### Calculated density, minimum direct gap and mean nearest-neighbour distance for crystals that contain platinum

We report the density, minimum direct gap and mean nearest-neighbour distance of 8 crystals that contain platinum. Each value was calculated with AM05, as implemented in SIESTA 5.4.2.

\begin{tabular}{lrrr}
\hline
crystal & density (g/cm³) & minimum direct gap (eV) & mean nearest-neighbour distance (Å) \\
\hline
TiPtGe (half-Heusler) & 10.062 & 1.8 & 2.57 \\
TiPtSn (half-Heusler) & 10.247 & 1.5 & 2.67 \\
ZrPtGe (half-Heusler) & 10.305 & 1.9 & 2.66 \\
Cs2PtBr6 (Fm-3m) & 5.211 & 1.2 & 2.77 \\
Ba2PtH6 (Cmce) & 6.231 & 1.6 & 2.10 \\
TiPtSi (half-Heusler) & 9.032 & 1.8 & 2.53 \\
PtS (P4\_2/mmc) & 10.266 & 0.3 & 2.31 \\
HfPtGe (half-Heusler) & 12.986 & 1.4 & 2.65 \\
\hline
\end{tabular}

Of the crystals in the table, Cs2PtBr6 has the largest mean nearest-neighbour distance (2.77 Å) and Ba2PtH6 the smallest mean nearest-neighbour distance (2.10 Å). Ordering the crystals by minimum direct gap does not produce a recognizable trend in the mean nearest-neighbour distance. In the series TiPtSi 2.53 Å, TiPtGe 2.57 Å, TiPtSn 2.67 Å, the mean nearest-neighbour distance rises at each step down the group.